## Results on formation energy and lattice parameter a for crystals of space group Pmmm

Listed here are 9 crystals of space group Pmmm with their formation energy and lattice parameter a, each obtained from an r2SCAN calculation in GPAW.

```
crystal     formation energy (eV/atom)  a (Å)
CdSnB4                            0.59  3.142
Nb3Ru4Mo                         -0.11  2.976
NaAg3H4                           0.22  2.989
Ta3WC4                           -0.49  3.133
LiLaCdSb2                        -0.70  4.338
TiVSiGe                          -0.36  3.499
Ti3NbSi4                         -0.49  3.582
ZrTi2TaSi4                       -0.44  3.658
Mg2Cd2TeS3                       -1.00  3.896
```

As a rule, a larger lattice parameter a goes along with a lower formation energy in this table. Against this trend, CdSnB4 has a larger lattice parameter a than Nb3Ru4Mo (3.142 Å and 2.976 Å), but its formation energy of 0.59 eV/atom is higher than the -0.11 eV/atom of Nb3Ru4Mo. Another exception concerns TiVSiGe and Ta3WC4. With 3.499 Å against 3.133 Å, TiVSiGe has the larger lattice parameter a of the two, but its formation energy (-0.36 eV/atom) is higher than that of Ta3WC4 (-0.49 eV/atom). Although CdSnB4 and Ta3WC4 have nearly the same lattice parameter a (3.142 Å and 3.133 Å), their formation energies differ clearly, at 0.59 eV/atom and -0.49 eV/atom.